Here we compare 11 sheets that contain silicon by their mean nearest-neighbour distance and band gap. The values are not measured but calculated, with PBE in GPAW 26.7.0.

```
crystal        mean nearest-neighbour distance (Å)  band gap (eV)
ZrSiSnC                                     2.1729          0.000
CrSiS3                                      2.2256          0.991
Cr2Si2TeS5                                  2.2568          0.983
Si5GeP6                                     2.2903          1.830
SiGe5P6                                     2.3465          1.560
Si4Ge2As3P3                                 2.3470          1.683
SiGeAsP                                     2.3511          1.623
SiAs                                        2.3778          1.712
Ti2Si2TeSe3S4                               2.4154          0.000
SiSnSe2S2                                   2.4539          0.195
CdSiTe2Se                                   2.7807          0.000
```

If we separate the 3 crystals that contain selenium from the rest, we find a mean band gap of 0.065 eV for them and of 1.298 eV for the others. The mean nearest-neighbour distance and the band gap of these crystals do not appear to be related in any clear way.